We calculated the minimum direct gap and effective electron mass for 14 crystals that contain oxygen with v2-sregTM in VASP 6.6.1, and the results are listed below. Before these calculations, the crystal structures had been relaxed with a different method, r2SCAN. The mean atomic mass is worked out from the formula, not from the calculations.

| crystal | structure | minimum direct gap (eV) | electron mass (mₑ) | mean atomic mass (u) |
|---|---|---|---|---|
| ZnIn2SnO6 | R3 | 1.57 | 0.19 | 51.0 |
| YGaO3 | R3c | 4.28 | 0.45 | 41.3 |
| Ba2TaBiO6 | R-3 | 2.66 | 0.52 | 76.1 |
| HfGeO3 | R3m | 3.72 | 0.63 | 59.8 |
| LiInO2 | R-3m | 2.79 | 0.33 | 38.4 |
| V2MoO8 | Cmm2 | 1.40 | 1.01 | 29.6 |
| BaCaHf2O6 | P4/mmm | 3.89 | 0.49 | 63.0 |
| HfSnO3 | R3m | 2.78 | 0.39 | 69.0 |
| Ba2TaAsO6 | Fm-3m | 2.38 | 0.69 | 62.7 |
| Mg3ZnSn2O8 | R-3m | 1.56 | 0.26 | 36.0 |
| Mg3ZnGe2O8 | R-3m | 2.74 | 0.31 | 29.4 |
| Nb2MoO8 | Cmm2 | 1.84 | 1.48 | 37.3 |
| BaCaSn2O6 | P4/mmm | 1.80 | 0.21 | 51.1 |
| Mg3ZnSi2O8 | R-3m | 4.01 | 0.37 | 23.0 |

The minimum direct gap does not follow the mean atomic mass in any clear way for these crystals.